# Table of shear modulus and volume per atom for crystals of space group Cm

10 crystals of space group Cm with their shear modulus and volume per atom, calculated with PET-OMat-S in UPET 0.3.1.

| crystal | shear modulus (GPa) | volume per atom (Å³) |
|---|---|---|
| Ta2NbPO10 | 70 | 11.92 |
| Na3LiGe8N12 | 79 | 12.33 |
| NiCuRu2 | 76 | 12.66 |
| Al5Ni2Cu3 | 68 | 13.48 |
| Al5GaAs4P2 | 42 | 22.63 |
| GaAgHg2SeS3 | 17 | 25.37 |
| K4Na2Al2AsP3 | 16 | 26.35 |
| Ga2In2BiP3 | 26 | 26.37 |
| Hf4Te3S5 | 24 | 26.40 |
| TiReSnTe6 | 12 | 32.09 |

Shear modulus tends to fall as volume per atom rises in this table. Ga2In2BiP3 and GaAgHg2SeS3 go against this. Ga2In2BiP3 has the larger volume per atom (26.37 Å³ against 25.37 Å³) but a higher shear modulus (26 GPa against 17 GPa).

The tendency also fails for Hf4Te3S5 and K4Na2Al2AsP3: with a larger volume per atom than K4Na2Al2AsP3 (26.40 Å³ against 26.35 Å³), Hf4Te3S5 still has a higher shear modulus (24 GPa against 16 GPa). Of all entries, Na3LiGe8N12 has the highest shear modulus and TiReSnTe6 the lowest shear modulus, with 79 GPa and 12 GPa.